**Crystals that contain hafnium and their band gaps**

Calculations with HSE06 in VASP gave the band gaps of 8 crystals that contain hafnium. The table shows the results. All structures were first relaxed with PBEsol. The calculations here used those structures. The column for mean atomic mass does not come from the calculations. It is taken from the formula.

| crystal | structure | mean atomic mass (u) | band gap (eV) |
|---|---|---|---|
| CaLiHfNbO6 | F-43m | 41 | 4.0 |
| Ba3Hf2TiO9 | P-3m1 | 64 | 4.1 |
| HfSn3Se2S6 | C2 | 74 | 1.0 |
| Ba2HfPbO6 | I4/m | 76 | 3.8 |
| Hf2Te2H3F | Fmmm | 79 | 0.0 |
| ZrHf3N4 | P4/mmm | 85 | 0.0 |
| HfNiGe | half-Heusler | 103 | 0.7 |
| HfAlPd2 | Heusler | 105 | 0.0 |

Among these crystals, 3 contain oxygen. Their mean band gap is 4.0 eV. For the rest it is 0.3 eV. The band gap tends to fall as the mean atomic mass rises. When the mean atomic mass is higher, the band gap is mostly smaller. An exception is HfNiGe. Its mean atomic mass of 103 u is higher than the 79 u of Hf2Te2H3F. Its band gap of 0.7 eV is larger than the 0.0 eV of Hf2Te2H3F.